## Crystals of two elements: cohesive energies

The 6 crystals of two elements in this table are compared by cohesive energies. The calculations used AFQMC and were run in the unnamed code. The crystal structures were relaxed beforehand with r2SCAN. The mean atomic mass is obtained from the formula alone and is not an outcome of the calculations.

| crystal | mean atomic mass (u) | cohesive energy (eV/atom) |
|---|---|---|
| Ga2Te3 (Imm2) | 104.4 | 2.98 |
| Ga2Se3 (Imm2) | 75.3 | 3.45 |
| Ga2S3 (Imm2) | 47.1 | 3.83 |
| BAs (zinc blende) | 42.9 | 4.63 |
| Al2O3 (R-3c) | 20.4 | 6.47 |
| MgC2 (C2/m) | 16.1 | 5.26 |

Sorted by cohesive energy, the crystals fall roughly into the reverse order by mean atomic mass. A higher cohesive energy usually comes with a lower mean atomic mass. Al2O3 and MgC2 run against this tendency. Although the cohesive energy of Al2O3 is higher, 6.47 eV/atom as against 5.26 eV/atom, its mean atomic mass (20.4 u) is higher than that of MgC2 (16.1 u). The mean cohesive energy is 3.42 eV/atom for the 3 crystals that contain gallium and 5.45 eV/atom for all others. In the series Ga2S3 3.83 eV/atom, Ga2Se3 3.45 eV/atom, Ga2Te3 2.98 eV/atom, one element is replaced at each step by the next element down its group, and the cohesive energy decreases every time. The cohesive energy is highest for Al2O3 (6.47 eV/atom) and lowest for Ga2Te3 (2.98 eV/atom).